Collected below are the formation energy, volume per atom and density of 9 crystals that contain tin, obtained from LDA calculations carried out with GPAW 26.7.0. Strictly speaking, the mean atomic mass is not an outcome of the calculations but a consequence of the composition given by the formula.

| crystal | structure | formation energy (eV/atom) | mean atomic mass (u) | volume per atom (Å³) | density (g/cm³) |
|---|---|---|---|---|---|
| TaAlSn2O6 | P4/mmm | -2.46 | 54.13 | 11.635 | 7.726 |
| Ba2TiSnO6 | Fm-3m | -3.04 | 53.72 | 12.918 | 6.906 |
| Ti4CdSnC2 | P-6m2 | -0.73 | 55.83 | 14.121 | 6.565 |
| HfNi2Sn | Heusler | -0.56 | 103.65 | 14.410 | 11.943 |
| Ba4ZrSnO8 | C2/m | -3.08 | 63.37 | 15.944 | 6.600 |
| VSn4SeS9 | P3m1 | -0.56 | 59.55 | 20.798 | 4.755 |
| Si6GeSn | P-42m | 0.07 | 44.98 | 21.522 | 3.471 |
| CdSnSe2 | R-3m | -0.44 | 97.27 | 23.537 | 6.862 |
| SnPb2TeSe2 | I4/mmm | -0.43 | 136.44 | 28.224 | 8.028 |

A higher formation energy generally goes along with a larger volume per atom in this table. A comparison of TaAlSn2O6 with Ba4ZrSnO8 runs the other way. With -2.46 eV/atom against -3.08 eV/atom, the formation energy of TaAlSn2O6 is higher, while its volume per atom, 11.635 Å³ against 15.944 Å³, is smaller. Taken together, the 3 crystals that contain selenium reach a mean volume per atom of 24.186 Å³. For the remaining crystals the mean is 15.092 Å³. With LDA, volumes usually come out a little too small, and densities a little too high as a result.